The band gaps of 10 crystals of space group Pm were obtained from PBE calculations performed with FLEUR MaX-R8.1 and are collected in the table. All structures had been relaxed previously, using PBE+D3(BJ). Unlike the other quantities, the mean atomic mass follows from the composition alone and was not obtained from the calculations.

\begin{tabular}{lrr}
\hline
crystal & band gap (eV) & mean atomic mass (u) \\
\hline
Bi2Sb2TeSe3S2 & 0.21 & 109.0 \\
GaInSe2 & 0.44 & 85.6 \\
ZrHfSe2S2 & 0.39 & 82.0 \\
ZrHf3Se2S6 & 0.56 & 81.4 \\
Mo4Te3S5 & 0.20 & 77.2 \\
Mo4Te2SeS5 & 0.31 & 73.2 \\
Mo4TeSe2S5 & 0.45 & 69.1 \\
WMoS4 & 0.83 & 68.0 \\
Mo4Se3S5 & 0.62 & 65.1 \\
ZrHfS6 & 1.00 & 57.8 \\
\hline
\end{tabular}

The band gap ranges from 0.20 eV for Mo4Te3S5 to 1.00 eV for ZrHfS6. The band gap and the mean atomic mass are found to change in opposite directions in most cases. A departure from this tendency is seen for GaInSe2 and Mo4Te3S5. Although the band gap of GaInSe2 (0.44 eV) is larger than that of Mo4Te3S5 (0.20 eV), its mean atomic mass is higher, at 85.6 u against 77.2 u.